Mean nearest-neighbour distance, formation energy and effective electron mass of crystals of four elements: Calculated Values

For 8 crystals of four elements, the mean nearest-neighbour distance, formation energy and effective electron mass were calculated with PBEsol using the unnamed code, and the table gives the results.

| crystal | mean nearest-neighbour distance (Å) | formation energy (eV/atom) | electron mass (mₑ) |
|---|---|---|---|
| Si4GeSnO12 (C2) | 1.6500 | -2.3916 | 0.74 |
| W3GeSn2O15 (Cm) | 1.9030 | -1.8492 | 1.55 |
| Sr2MgB2S6 (C2/m) | 2.0922 | -1.2383 | 0.80 |
| Y2Al5GaN8 (P4/mmm) | 2.0286 | -1.0335 | 0.22 |
| HfTiPb2N4 (Cm) | 2.0324 | -0.6868 | 0.45 |
| Zn2Cd2SeS3 (P3m1) | 2.4005 | -0.6748 | 0.12 |
| Zn6Te3Se2S (P31m) | 2.4385 | -0.5146 | 0.10 |
| AlGaInP3 (P3m1) | 2.3867 | -0.3711 | 0.13 |

Crystals with a higher formation energy mostly have a larger mean nearest-neighbour distance as well. Compare Y2Al5GaN8 with Sr2MgB2S6: the formation energy is -1.0335 eV/atom against -1.2383 eV/atom, while the mean nearest-neighbour distance is 2.0286 Å against 2.0922 Å, so Y2Al5GaN8 has the smaller mean nearest-neighbour distance despite the higher formation energy. Some of these crystals exist only on paper, and calculations of this kind do not show which can be made.